Listed here are 7 crystals that contain tin with their densities. The values were calculated with LDA+U, using the unnamed plane-wave code. The column of mean atomic mass is fixed by the formula of each crystal and is not a computed result.

```
crystal    structure  mean atomic mass (u)  density (g/cm³)
MgSn3O4          P-1                    56              5.6
Sr4TiSnO8       C2/m                    46              5.6
Sr2SnO4         Cmce                    51              5.9
ZnSnO3           R32                    46              7.0
MgZnSn6O8         P1                    58              5.9
ZnSn3O4          P-1                    61              6.2
SnSiO4          Cmmm                    35              6.0
```

The values give no sign of a systematic link between the density and the mean atomic mass. Splitting the table gives a mean density of 6.4 g/cm³ for the 3 crystals that contain zinc and of 5.8 g/cm³ for all others.